This table presents the electron affinity, ionisation energy and band gap of 16 films that contain oxygen. The values were computed with PBEsol using GPAW. The underlying structures are those obtained from an earlier relaxation with PBE.

```
crystal         crystal structure                    film  electron affinity (eV)  ionisation energy (eV)  band gap (eV)
MgSiO3(0001)                  R-3                   4.6 Å                   1.194                     4.5            3.3
Al2O3(0001)                  R-3c                   8.7 Å                   1.905                     6.7            4.7
MgBeO2(11-20)                P3m1                   4.5 Å                   2.251                     5.5            3.3
ZrO2(100)                P4_2/nmc                   7.2 Å                   2.595                     6.1            3.5
MgO(110)                rock salt                  22.5 Å                   2.638                     4.7            2.1
Bi2SeO2(101)               I4/mmm                   3.7 Å                   3.388                     4.9            1.6
HfTiO4(010)                P2_1/m                   7.3 Å                   3.981                     7.4            3.4
Ta2O5(010)                   Cmmm                   6.6 Å                   4.068                     5.7            1.6
Si2SeO3(0001)                   –  7 Å, Se at the surface                   4.135                     6.4            2.3
WPbO4(001)                 I4_1/a                   9.2 Å                   4.149                     7.3            3.1
ZrHfTi2O8(100)              I-4m2                   6.8 Å                   4.243                     7.3            3.0
ZnO(10-10)               wurtzite                   5.7 Å                   4.663                     5.9            1.3
GaInO3(0001)                  R-3                  14.3 Å                   4.686                     6.2            1.5
TiSiO4(100)                  Cmmm                   6.3 Å                   4.844                     7.8            3.0
Ga2O3(100)                   C2/m                   6.1 Å                   5.125                     7.1            2.0
TiGeO4(010)                  Cmmm                   6.5 Å                   6.243                     7.9            1.6
```

A higher ionisation energy is usually accompanied by a larger electron affinity in this table. An exception is HfTiO4(010) compared with GaInO3(0001). Its ionisation energy is higher: 7.4 eV versus 6.2 eV. Its electron affinity is smaller: 3.981 eV versus 4.686 eV.

Al2O3(0001) and Ta2O5(010) also run against the tendency: the ionisation energy is higher for Al2O3(0001), at 6.7 eV compared with 5.7 eV, while the electron affinity of Al2O3(0001), 1.905 eV, is smaller than that of Ta2O5(010), 4.068 eV. A similar ionisation energy does not imply a similar electron affinity: ZrO2(100) and GaInO3(0001) have ionisation energies of 6.1 eV and 6.2 eV but electron affinities of 2.595 eV and 4.686 eV.